### Table of elastic constant C44, formation energy, elastic constant C13 and Debye temperature for crystals of space group P3m1

The table covers 9 crystals of space group P3m1. For each one it lists the elastic constant C44, formation energy, elastic constant C13 and Debye temperature, as calculated in VASP with PBE.

| crystal | C44 (GPa) | formation energy (eV/atom) | C13 (GPa) | elastic Debye temperature (K) |
|---|---|---|---|---|
| GaAlP2 | 39 | -0.52 | 36 | 468 |
| Si3Sn | 36 | 0.15 | 28 | 405 |
| Al2BSb2As | 33 | 0.04 | 31 | 338 |
| Al3SbPN | 22 | -0.27 | 58 | 322 |
| Zn2CdO3 | 23 | -1.25 | 81 | 314 |
| Zn3HgS4 | 23 | -0.60 | 39 | 274 |
| Al3BiSbP | 26 | -0.14 | 27 | 272 |
| ScCuTe2 | 22 | -0.76 | 37 | 225 |
| Hg3TeSeS | 12 | -0.14 | 27 | 141 |

Here formation energy and elastic constant C13 tend to go in opposite directions: where the formation energy is higher, the elastic constant C13 is mostly lower. A counterexample is Al3SbPN, which has a higher formation energy than ScCuTe2 (-0.27 eV/atom against -0.76 eV/atom) and still an elastic constant C13 that is higher (58 GPa against 37 GPa).